Results for crystals of three elements: densities of states near the Fermi level

Using SIESTA with vdW-DF2, I calculated the densities of states near the Fermi level of 10 crystals of three elements, and these are the values. The crystal structures had been relaxed with r2SCAN before these calculations. Only the mean atomic mass is not a calculated quantity here, since it follows from the formula.

| crystal | structure | mean atomic mass (u) | DOS within 0.2 eV of the Fermi level (states/eV per atom) |
|---|---|---|---|
| Pt6RhIr | P-6m2 | 183 | 1.9 |
| NbPt6Mo | P-6m2 | 170 | 0.6 |
| NbIr6Mo | P-6m2 | 168 | 0.5 |
| Ga2CdBi2 | Cmmm | 134 | 0.5 |
| NbAlRu6 | P4/mmm | 91 | 1.3 |
| HfCu2P2 | P-3m1 | 74 | 0.1 |
| HfMo2C3 | P-3m1 | 68 | 0.5 |
| HfV2C3 | P-3m1 | 53 | 0.4 |
| CoNiSi2 | P2_1 | 43 | 0.4 |
| NaSbO3 | cubic perovskite | 39 | 0.2 |

The mean atomic mass and the density of states near the Fermi level tend to go together: a higher mean atomic mass mostly comes with a higher density of states near the Fermi level. HfCu2P2 and CoNiSi2 go against this. HfCu2P2 has the higher mean atomic mass of the two (74 u against 43 u), but its density of states near the Fermi level of 0.1 states/eV per atom is lower than the 0.4 states/eV per atom of CoNiSi2.